We calculated the elastic constant C11 and elastic constant C12 of 13 crystals of space group R-3m. The method was MACE-MPA-0, and the program was MACE.

```
crystal     C11 (GPa)  C12 (GPa)
Mg2BiBr            39      35.31
ZnPbSe2            70      55.07
Fe3Bi3S8           76      27.01
In4AuPt            97      50.75
HfNiSi4           159      68.70
Zr2V3Ni           171     118.96
VNiSi4            177      92.61
CoPdIr2Si8        193     137.06
InCo4Ni2Sb        280     136.60
Co4NiSi10         306     141.48
Hf5Al2C3          315      89.82
LuZrN2            430     105.83
Ta5Nb3C8          623     217.73
```

Crystals with a higher elastic constant C12 mostly have a higher elastic constant C11 as well. There are exceptions. Hf5Al2C3 and Zr2V3Ni are a counterexample. With 118.96 GPa against 89.82 GPa, Zr2V3Ni has the higher elastic constant C12. But its elastic constant C11 is lower: 171 GPa, against 315 GPa for Hf5Al2C3. Split the table in two. The 3 crystals that contain cobalt have a mean elastic constant C12 of 138.38 GPa. The remaining ones average 86.18 GPa.